Consider 13 crystals of space group I4mm. For each of them, volume per atom, minimum optical phonon frequency and elastic constant C11 were calculated with PET-MAD-S 1.6, using UPET, and the results are collected in the table.

<table>
<tr><th>crystal</th><th>volume per atom (Å³)</th><th>min. optical phonon at Γ (cm⁻¹)</th><th>C11 (GPa)</th></tr>
<tr><td>Cd5TeSe2S2</td><td>23.16</td><td>30</td><td>101.8</td></tr>
<tr><td>AlGaInSb3</td><td>26.92</td><td>34</td><td>96.1</td></tr>
<tr><td>AlGaInAs3</td><td>21.62</td><td>43</td><td>138.4</td></tr>
<tr><td>Ba4BiSb</td><td>43.70</td><td>47</td><td>45.7</td></tr>
<tr><td>ZrHf2Nb2N5</td><td>11.43</td><td>53</td><td>406.6</td></tr>
<tr><td>AlGaInP3</td><td>19.38</td><td>55</td><td>165.6</td></tr>
<tr><td>Zr3Hf3TiN7</td><td>11.62</td><td>63</td><td>392.9</td></tr>
<tr><td>Zr3Hf4C3N4</td><td>12.22</td><td>65</td><td>407.9</td></tr>
<tr><td>BaIn2AgIr</td><td>25.11</td><td>65</td><td>85.0</td></tr>
<tr><td>ZrHfNbN3</td><td>11.59</td><td>95</td><td>405.6</td></tr>
<tr><td>W2MoSi3Ge3</td><td>14.17</td><td>98</td><td>343.0</td></tr>
<tr><td>AlGaInN3</td><td>10.88</td><td>102</td><td>523.0</td></tr>
<tr><td>HfTi2CN2</td><td>10.58</td><td>143</td><td>465.5</td></tr>
</table>

- As a rule, though not without exceptions, a larger volume per atom goes with a lower elastic constant C11 in this table.
- Against the tendency, Zr3Hf4C3N4 combines a larger volume per atom than ZrHfNbN3 (12.22 Å³ against 11.59 Å³) with an elastic constant C11 that is higher (407.9 GPa against 405.6 GPa).
- Of all entries, AlGaInN3 shows the highest elastic constant C11 (523.0 GPa), while Ba4BiSb shows the lowest (45.7 GPa).
- The 6 crystals that contain nitrogen have a mean elastic constant C11 of 433.6 GPa. The others average 139.4 GPa.